**Table of work function, band gap and mean nearest-neighbour distance for films with (110) faces that contain sulfur**

All entries in the table come from PBEsol calculations in GPAW 26.7.0 and give the work function, band gap and mean nearest-neighbour distance of 10 films with (110) faces that contain sulfur.

| crystal | crystal structure | film | work function (eV) | band gap (eV) | mean nearest-neighbour distance (Å) |
|---|---|---|---|---|---|
| Mg2HgPbS4(110) | – | 11 Å, Pb at the surface | 3.78 | 0.0 | 2.60 |
| La2Sc3S5(110) | – | 9 Å, La at the surface | 2.59 | 0.0 | 2.57 |
| SnS(110) | rock salt | 6.1 Å | 4.01 | 0.0 | 2.78 |
| PbS(110) | rock salt | 10.4 Å | 4.25 | 0.0 | 2.83 |
| MgHgS2(110) | – | 11 Å, Hg at the surface | 4.92 | 0.0 | 2.61 |
| ScS(110) | – | 9 Å, Sc at the surface | 3.11 | 0.0 | 2.51 |
| CdS(110) | rock salt | 5.7 Å | 5.00 | 0.0 | 2.65 |
| Mg2BeHgS4(110) | – | 11 Å, Be at the surface | 5.15 | 0.0 | 2.43 |
| Sc3Pb2S5(110) | – | 9 Å, Pb at the surface | 3.11 | 0.0 | 2.59 |
| ReMoTe2S2(110) | Imm2 | 15.0 Å | 4.75 | 0.0 | 2.46 |

The values of work function scatter without a clear dependence on mean nearest-neighbour distance. PbS(110) has the largest mean nearest-neighbour distance (2.83 Å) and Mg2BeHgS4(110) the smallest mean nearest-neighbour distance (2.43 Å). The mean nearest-neighbour distance of Mg2HgPbS4(110) (2.60 Å) is close to that of MgHgS2(110) (2.61 Å), yet their work function values differ clearly (3.78 eV and 4.92 eV).